Electron affinity, band gap and surface energy for a set of films that contain oxygen

This table gives calculated values of the electron affinity, band gap and surface energy for 7 films that contain oxygen. All values come from PBE+D4 calculations run in CP2K.

```
crystal,crystal structure,film,electron affinity (eV),band gap (eV),surface energy (J/m²)
Al2O3(0001),R-3c,6.5 Å,1.765,5.26,1.958
MgO(11-20),P6_3/mmc,5.2 Å,2.280,2.86,1.328
CaSO4(110),F-43m,12.0 Å,2.635,4.62,0.161
KBrO3(11-20),R3m,11.8 Å,2.732,3.71,0.234
Bi2SeO2(101),I4/mmm,11.2 Å,3.271,1.37,0.713
Bi2TeO2(101),I4/mmm,3.8 Å,3.789,0.97,0.658
SiO2(001),rutile,4.0 Å,5.140,1.99,3.353
```

The band gap and the surface energy vary here without any evident relation to each other. The surface energy ranges from 0.161 J/m² for CaSO4(110) to 3.353 J/m² for SiO2(001).